Computed band gap and ionisation energy for films with (110) faces

The table below lists the band gap and ionisation energy of 6 films with (110) faces, all calculated with PW91 in PySCF. Structure relaxation was done separately, with PBE, ahead of the calculations reported here.

```
crystal	crystal structure	film	band gap (eV)	ionisation energy (eV)
SnSe2(110)	I-42d	8.9 Å	1.239	6.148
Rb2BrCl(110)	P4/mmm	11.6 Å	3.794	5.436
CdTe(110)	zinc blende	14.0 Å	1.224	5.287
InCuSe2(110)	I-42d	6.2 Å	0.869	5.200
AlSb(110)	zinc blende	19.8 Å	0.700	4.817
SnPbTe2(110)	P4/mmm	16.2 Å	0.373	4.296
```

Crystals with a higher ionisation energy tend to have a larger band gap as well, though there are exceptions. Counterexample: SnSe2(110), ionisation energy 6.148 eV, band gap 1.239 eV, against Rb2BrCl(110), ionisation energy 5.436 eV, band gap 3.794 eV. The ionisation energy is higher for SnSe2(110), the band gap smaller.